I ran PBE calculations in Quantum ESPRESSO for 10 crystals of four elements. The table gives their mean nearest-neighbour distance, effective electron mass, formation energy and density.

| crystal | mean nearest-neighbour distance (Å) | electron mass (mₑ) | formation energy (eV/atom) | density (g/cm³) |
|---|---|---|---|---|
| V2ZnCdO7 (C2) | 1.7952 | 1.83 | -1.99 | 4.356 |
| La2LuYO6 (Pm) | 2.2496 | 1.44 | -3.44 | 6.904 |
| ZrHf2SiO8 (P2) | 1.9272 | 0.94 | -3.17 | 6.510 |
| Li2WGeO6 (R-3) | 1.9266 | 0.84 | -1.99 | 6.199 |
| BaSrTi2O6 (P4mm) | 2.0776 | 0.64 | -3.12 | 5.382 |
| NbPb2BiO6 (Pmm2) | 2.0931 | 0.58 | -1.65 | 7.612 |
| LaScAs2O8 (I-4m2) | 1.8374 | 0.55 | -2.18 | 4.595 |
| ZrTiGe2O6 (Pmm2) | 1.9555 | 0.45 | -2.20 | 4.551 |
| KNaH2S2 (Pm) | 1.8610 | 0.38 | -0.71 | 1.659 |
| MgZn3CdO5 (Cm) | 2.0144 | 0.16 | -1.55 | 5.238 |

The mean nearest-neighbour distance ranges from 1.7952 Å for V2ZnCdO7 to 2.2496 Å for La2LuYO6. Crystals with a larger mean nearest-neighbour distance mostly have a higher density as well. It is a tendency, not a strict rule. BaSrTi2O6 is one case that doesn't fit. Its mean nearest-neighbour distance of 2.0776 Å is larger than the 1.9272 Å of ZrHf2SiO8. Its density of 5.382 g/cm³ is lower than the 6.510 g/cm³ of ZrHf2SiO8.